We calculated the band gap and effective hole mass of 12 crystals that contain oxygen with mBJ. The calculations were run in VASP, and the results are collected in the table below. All structures were first relaxed with LDA. Only then were the listed properties calculated, with a different method. The mean atomic mass listed here follows from the formula alone and is not an output of the calculations.

```
crystal    structure  band gap (eV)  hole mass (mₑ)  mean atomic mass (u)
CaCdSi2O6       C2/c          5.874             2.9                 30.47
AlInO3           R3c          4.552             3.1                 37.96
Li2TaSbO6         R3          4.538             2.4                 41.26
ZrHfTiO6        P3m1          3.250             0.8                 45.95
Ca2TaAlO6     P4/mmm          3.025             1.4                 38.41
Li2HfMoO6        R-3          2.987             2.4                 38.43
TaAlGe2O6      Fm-3m          2.897             0.5                 44.92
HfTiPb2O6       I4/m          2.778             0.7                 73.68
MgZn2CdO4      P-4m2          2.379             1.2                 41.43
TiSnPb2O6       P4mm          2.360             0.8                 67.70
HfTiPb2O6       P4mm          2.331             0.6                 73.68
TiSiO4          Cmmm          2.229             1.9                 23.32
```

As a rule, crystals with a larger effective hole mass have a lower mean atomic mass, though the tendency is not strict. AlInO3 and TiSiO4 show an exception. The effective hole mass is larger for AlInO3 (3.1 mₑ, against 1.9 mₑ for TiSiO4), yet the mean atomic mass of AlInO3 is higher: 37.96 u against 23.32 u. Another case that does not follow the tendency involves Li2TaSbO6 and Ca2TaAlO6. With 2.4 mₑ, the effective hole mass of Li2TaSbO6 is larger than the 1.4 mₑ of Ca2TaAlO6, while the mean atomic mass of Li2TaSbO6 is higher, 41.26 u against 38.41 u.